For 6 crystals of four elements we calculated the net spin moments per atom with rSCAN, using GPAW 26.7.0. The results are collected in the table below. All calculations were carried out on structures relaxed beforehand with PBE. The mean atomic mass is not a calculated quantity but follows directly from the chemical formula.

| crystal | structure | net moment per atom (μB) | mean atomic mass (u) |
|---|---|---|---|
| FeNiPtRe | Pmmm | 0.835 | 124.0 |
| Cr4InCuS8 | F-43m | 0.857 | 45.9 |
| Cr4GaCuS8 | F-43m | 0.857 | 42.7 |
| MgMn3Cu2O8 | R-3m | 0.643 | 31.7 |
| K6CrRhF12 | R-3m | 0.150 | 30.9 |
| Li2MgMn3O8 | R-3m | 0.643 | 23.6 |

Separating the table into the 3 crystals that contain copper and the others gives mean net spin moments per atom of 0.786 μB and 0.543 μB respectively. In general, the mean atomic mass tends to be higher where the net spin moment per atom is larger. The comparison of Cr4GaCuS8 with FeNiPtRe runs counter to this trend. Although Cr4GaCuS8 has the larger net spin moment per atom of the two (0.857 μB against 0.835 μB), its mean atomic mass is lower (42.7 u against 124.0 u).